GPAW calculations with PBE give the volume per atom, formation energy and band gap listed here for 7 crystals of space group C2.

```
crystal      volume per atom (Å³)  formation energy (eV/atom)  band gap (eV)
Nb6As5P                     17.39                      -0.749          0.000
ZrTaSi2Ge2                  16.40                      -0.428          0.000
TiTaSi2Ge2                  15.35                      -0.391          0.000
HfTaSi2Ge2                  16.28                      -0.381          0.000
Ta3NbGe2Se2                 17.75                      -0.380          0.000
CdHg5Se6                    28.58                      -0.260          0.799
Si11Ge                      20.76                       0.006          0.602
```

Volume per atom ranges from 15.35 Å³ for TiTaSi2Ge2 to 28.58 Å³ for CdHg5Se6. Where the band gap is larger, the volume per atom is usually larger too. Down one group the volume per atom changes direction along the way, as the series TiTaSi2Ge2 15.35 Å³, ZrTaSi2Ge2 16.40 Å³, HfTaSi2Ge2 16.28 Å³ shows.